Calculated distance to the site's neighbours, maximum atomic spin moment and maximum gap near the Fermi level for 11 point defects in crystals that contain oxygen (optPBE-vdW, VASP 6.6.1).

```
crystal   crystal structure                      defect  mean distance to neighbours (Å)  max. spin moment of an atom (μB)  max. gap near the Fermi level (eV)
SrO               rock salt  As-doped, cell of 32 atoms                           2.8578                             0.314                                2.20
La2O3                 P-3m1   V-doped, cell of 45 atoms                           2.5683                             1.740                                2.56
Li3PO4               Pmn2_1  Br-doped, cell of 32 atoms                           2.2816                             0.267                                2.65
ZnO             zinc blende  Ag-doped, cell of 32 atoms                           2.2484                             0.233                                0.44
BaAl2O4              P6_322                    8.33% Pb                           2.1658                             0.184                                2.55
MgO               rock salt  Ni-doped, cell of 54 atoms                           2.1392                             1.536                                1.83
CaSiO3     cubic perovskite  Bi-doped, cell of 40 atoms                           2.0667                             0.286                                3.47
Y2ZnNiO6                R-3  Al-doped, cell of 40 atoms                           1.9332                             0.255                                0.83
WO3                  P4/nmm  Rh-doped, cell of 32 atoms                           1.9048                             0.893                                0.86
SiO2                  I-42d                    12.5% Fe                           1.7881                             3.086                                2.41
CaWO4                I4_1/a   V-doped, cell of 24 atoms                           1.7438                             0.165                                3.35
```

Sorting by distance to the site's neighbours does not put the maximum atomic spin moment in any recognisable order. The largest maximum atomic spin moment in the table is that of SiO2 with 12.5% Fe (3.086 μB), the smallest that of V-doped CaWO4 (0.165 μB). For BaAl2O4 with 8.33% Pb and Ni-doped MgO the distance to the site's neighbours is almost equal (2.1658 Å, 2.1392 Å), while the maximum atomic spin moment is 0.184 μB for the first and 1.536 μB for the second.